For 8 films with (100) faces, the density of states near the Fermi level and maximum atomic spin moment were calculated with PBE using SIESTA. The results are collected in the following table. Prior to these calculations, the structures had been relaxed with PBEsol.

| crystal | crystal structure | film | DOS within 0.2 eV of the Fermi level (states/eV per atom) | max. spin moment of an atom (μB) |
|---|---|---|---|---|
| CsCuBrCl2(100) | Cmcm | 10.8 Å | 0.8 | 0.5 |
| TiVO4(100) | I-4m2 | 5.6 Å | 0.3 | 0.8 |
| Ni3Pd2(100) | – | 7 Å, Pd at the surface | 1.6 | 0.8 |
| MoO2(100) | P4_2/mnm | 11.5 Å | 0.8 | 1.3 |
| VO2(100) | P4_2/mnm | 6.8 Å | 0.4 | 1.4 |
| CoNiCu(100) | I4mm | 4.9 Å | 1.3 | 1.9 |
| FeCo2Ni2(100) | C2/m | 10.6 Å | 1.1 | 2.8 |
| MnAs(100) | Pnma | 5.4 Å | 0.7 | 3.3 |

For the crystals considered here, the maximum atomic spin moment and the density of states near the Fermi level vary largely independently of each other.